The table below lists the density and lattice parameter a of 10 crystals of space group Pmmm that contain niobium, calculated with PBEsol in GPAW 26.7.0.

| crystal | density (g/cm³) | a (Å) |
|---|---|---|
| Ta3Nb5 | 11.91 | 3.282 |
| Hf2TaNbGe4 | 11.05 | 3.748 |
| Hf2NbVC4 | 10.22 | 3.166 |
| Hf2TaNbSi4 | 9.50 | 3.684 |
| NbV2WGe8 | 8.92 | 3.290 |
| TiNbW2O8 | 7.98 | 2.808 |
| Ti2TaNbB8 | 7.24 | 3.056 |
| ZrNbSiGe | 6.97 | 3.731 |
| Zr2HfNbSi4 | 6.97 | 3.786 |
| ZrHfTiNbO8 | 6.29 | 3.126 |

For these crystals, knowing the density tells you little about the lattice parameter a.